Listed here are 11 films that contain tantalum together with their mean nearest-neighbour distance and surface energy, each value having been calculated at the PET-OMAD-S level in UPET 0.3.1.

| crystal | crystal structure | film | mean nearest-neighbour distance (Å) | surface energy (J/m²) |
|---|---|---|---|---|
| Ta3Nb(010) | Cmmm | 4.7 Å | 2.681 | 2.4 |
| ZrTa4C5(010) | Immm | 9.0 Å | 2.162 | 1.6 |
| NaTaO3(001) | Pnma | 8.3 Å | 1.998 | 1.3 |
| HfTaNbC3(010) | Imm2 | 11.2 Å | 2.175 | 1.7 |
| TaMo(100) | Cmmm | 9.6 Å | 2.681 | 3.4 |
| TaP(11-20) | WC type | 8.2 Å | 2.482 | 2.6 |
| TaSi2(001) | Fddd | 8.7 Å | 2.539 | 2.2 |
| TaNbP2(11-20) | P-6m2 | 9.9 Å | 2.486 | 2.5 |
| TaNbW2(001) | C2/c | 9.2 Å | 2.678 | 2.9 |
| TaS(11-20) | WC type | 8.2 Å | 2.464 | 1.3 |
| TaAlCo2(110) | P4/mmm | 7.9 Å | 2.484 | 2.5 |

Although the mean nearest-neighbour distance of TaP(11-20) (2.482 Å) is close to that of TaS(11-20) (2.464 Å), the two differ markedly in surface energy, with 2.6 J/m² and 1.3 J/m². A larger mean nearest-neighbour distance is usually accompanied by a higher surface energy in this table. An exception is Ta3Nb(010) compared with TaP(11-20). Its mean nearest-neighbour distance is larger: 2.681 Å versus 2.482 Å. Its surface energy is lower: 2.4 J/m² versus 2.6 J/m².